A survey of volume per atom and density in crystals of three elements

Calculations with r2SCAN in the unnamed plane-wave code supplied the volume per atom and density for the 17 crystals of three elements listed here. The mean atomic mass is included for reference. It depends only on the formula and not on any calculation.

| crystal | structure | mean atomic mass (u) | volume per atom (Å³) | density (g/cm³) |
|---|---|---|---|---|
| SnSiO4 | I-4 | 35 | 17.795 | 3.3 |
| Ga6P5N | P31m | 49 | 18.478 | 4.4 |
| Si5Sn2Pb | Cm | 73 | 25.647 | 4.7 |
| Sc3GaN4 | Pmmm | 33 | 10.934 | 4.9 |
| Cd3SeS2 | I-4m2 | 80 | 26.495 | 5.0 |
| ZnPbTe2 | P-4m2 | 132 | 37.060 | 5.9 |
| Sc2Ga8Cu | P4/mmm | 65 | 16.723 | 6.4 |
| Ti2NbN3 | C2/m | 38 | 9.924 | 6.4 |
| ZrNbO4 | P4/mmm | 41 | 10.613 | 6.5 |
| TiTl2F6 | P-3m1 | 63 | 16.121 | 6.5 |
| Hg3PbTe4 | P-43m | 165 | 38.637 | 7.1 |
| Ga4InN5 | R-3m | 46 | 10.014 | 7.7 |
| ZrInN2 | P4/mmm | 59 | 12.634 | 7.7 |
| ZrTaV4 | Pmma | 79 | 15.703 | 8.4 |
| Mn3Co2Ni7 | P2/m | 58 | 11.342 | 8.5 |
| ZrWO4 | Pc | 57 | 11.052 | 8.5 |
| HfZnBi | Pmmn | 151 | 24.611 | 10.2 |

As a rule, though not without exceptions, the volume per atom rises with the mean atomic mass. The trend fails for Mn3Co2Ni7 against SnSiO4: Mn3Co2Ni7 leads in mean atomic mass (58 u against 35 u), but its volume per atom is smaller (11.342 Å³ against 17.795 Å³). Also at odds with the trend are ZrTaV4 and Ga6P5N. The mean atomic mass of ZrTaV4, 79 u, is higher than that of Ga6P5N, 49 u, whereas the volume per atom of ZrTaV4, 15.703 Å³, is smaller than the 18.478 Å³ found for Ga6P5N. Among these crystals, Hg3PbTe4 has the largest volume per atom, at 38.637 Å³, and Ti2NbN3 the smallest, at 9.924 Å³.